**Computed mean nearest-neighbour distance and effective hole mass of selected crystals of space group Pnma that contain oxygen**

Listed here are the mean nearest-neighbour distance and effective hole mass of 9 crystals of space group Pnma that contain oxygen, as obtained from PBE calculations run in Quantum ESPRESSO 7.5.

```
crystal  mean nearest-neighbour distance (Å)  hole mass (mₑ)
CaZrO3                                2.1559           0.886
YScO3                                 2.1287           0.992
CaSeO3                                1.8611           1.841
TiO2                                  1.8409           1.991
SrSnO3                                2.1784           2.032
BaCO3                                 1.5738           2.306
Al2SiO5                               1.6919           2.475
SrCO3                                 1.5561           2.578
Ga2SiO5                               1.7212           3.084
```

As a rule, the mean nearest-neighbour distance is smaller where the effective hole mass is larger, though the rule is not strict. Compare SrSnO3 with YScO3. The effective hole mass of SrSnO3 is larger (2.032 mₑ against 0.992 mₑ), while its mean nearest-neighbour distance is larger (2.1784 Å against 2.1287 Å), contrary to the tendency. Another such case is Ga2SiO5 compared with BaCO3. The effective hole mass of Ga2SiO5, 3.084 mₑ, is larger than the 2.306 mₑ found for BaCO3, yet the mean nearest-neighbour distance of Ga2SiO5 (1.7212 Å) is larger than that of BaCO3 (1.5738 Å). No crystal in the table exceeds the mean nearest-neighbour distance of SrSnO3, which is 2.1784 Å, and none falls below that of SrCO3, which is 1.5561 Å.